Minimum direct gaps of crystals with the fluorite structure

This table summarises the minimum direct gaps of 10 crystals with the fluorite structure. The values are not measured but were calculated with LDA (VWN) in FLEUR. The crystal structures had been relaxed beforehand with PBEsol. Unlike the other quantities, the mean atomic mass is not calculated but derived from the chemical formula.

| crystal | minimum direct gap (eV) | mean atomic mass (u) |
|---|---|---|
| TiO2 | 1.8 | 26.62 |
| CdF2 | 3.3 | 50.14 |
| HfO2 | 3.6 | 70.16 |
| ZrO2 | 3.7 | 41.07 |
| PbCl2 | 3.7 | 92.70 |
| CaCl2 | 4.5 | 36.99 |
| SrCl2 | 5.1 | 52.84 |
| BaCl2 | 5.4 | 69.41 |
| BaF2 | 6.7 | 58.44 |
| CaF2 | 7.3 | 26.02 |

The minimum direct gap and the mean atomic mass show no discernible correlation here.